Computed volume per atom and density of states near the Fermi level of selected crystals that contain sulfur

Calculated values of volume per atom and density of states near the Fermi level for 9 crystals that contain sulfur follow. Method: r2SCAN+D3(BJ). Program: VASP 6.6.1.

| crystal | structure | volume per atom (Å³) | DOS within 0.2 eV of the Fermi level (states/eV per atom) |
|---|---|---|---|
| BeCu3S4 | P-43m | 16.212 | 0.52 |
| ReW2S6 | Cm | 17.888 | 0.50 |
| TaNbPdS6 | Cm | 19.279 | 0.12 |
| PdPtTeS | R3m | 19.779 | 0.53 |
| TiTaSnS6 | R3 | 21.154 | 0.20 |
| ZrHfTaS6 | Cm | 21.270 | 0.31 |
| TaNbTe2S2 | P3m1 | 23.294 | 1.01 |
| ZrNbTe2S2 | P2/m | 24.643 | 0.52 |
| Ba2AuSbS4 | Pmmm | 28.237 | 0.26 |

TaNbPdS6 sits at the bottom in density of states near the Fermi level with 0.12 states/eV per atom. TaNbTe2S2 sits at the top with 1.01 states/eV per atom. The density of states near the Fermi level and the volume per atom show no consistent connection here. The density of states near the Fermi level of PdPtTeS and of ZrNbTe2S2 is almost equal, 0.53 states/eV per atom against 0.52 states/eV per atom. The volume per atom is not: 19.779 Å³ against 24.643 Å³.